**Computed band gaps for crystals that contain tellurium**

Values for band gaps of 7 crystals that contain tellurium come from PBEsol+D3(BJ) calculations run in GPAW 26.7.0. Geometries come from an earlier relaxation with HSE06+D3. The mean atomic mass column is taken from the formula, not calculated.

```
crystal      structure  band gap (eV)  mean atomic mass (u)
TeH3C4          P2_1/c            2.2                 22.33
Te2C              Pnma            1.0                 89.07
SiTe2           P2_1/c            0.9                 94.43
InGeTe3            R-3            0.5                114.05
Te6H2C7            P-1            0.4                 56.78
In2TeSe          P-3m1            0.2                109.05
Bi3SbTe4Se2         Pm            0.2                141.70
```

Averaged over the 3 crystals that contain carbon, the band gap is 1.2 eV, against 0.5 eV for the rest. A larger band gap usually goes with a lower mean atomic mass. An exception: SiTe2 has a larger band gap than Te6H2C7 (0.9 eV, 0.4 eV), and still its mean atomic mass is higher (94.43 u, 56.78 u).